Minimum direct gaps of crystals that contain selenium

Using FLEUR MaX-R8.1 with PBEsol, the minimum direct gaps were calculated for 10 crystals that contain selenium. The table shows the results. Structures were not relaxed with the method used here but earlier, with PBE+D3(BJ). Only the formula is needed for the mean atomic mass, so it does not depend on the calculations.

```
crystal	structure	mean atomic mass (u)	minimum direct gap (eV)
WTeSe	P6_3mc	130	1.379
WMoSe4	P-6m2	99	1.336
HfSeS	P2/m	97	0.559
W2SeS3	P3m1	90	1.446
ZrPtSe2S2	Pm	85	0.598
WMoSe2S2	P3m1	84	1.459
ZrHfSe2S2	Cm	82	0.373
SnSeS	P2/m	77	0.883
MoSeS	Cm	69	1.130
Sc2SeS2	P-3m1	47	1.521
```

In this table, no clear link between the minimum direct gap and the mean atomic mass can be seen. Of all the crystals listed, Sc2SeS2 has the largest minimum direct gap (1.521 eV) and ZrHfSe2S2 the smallest (0.373 eV).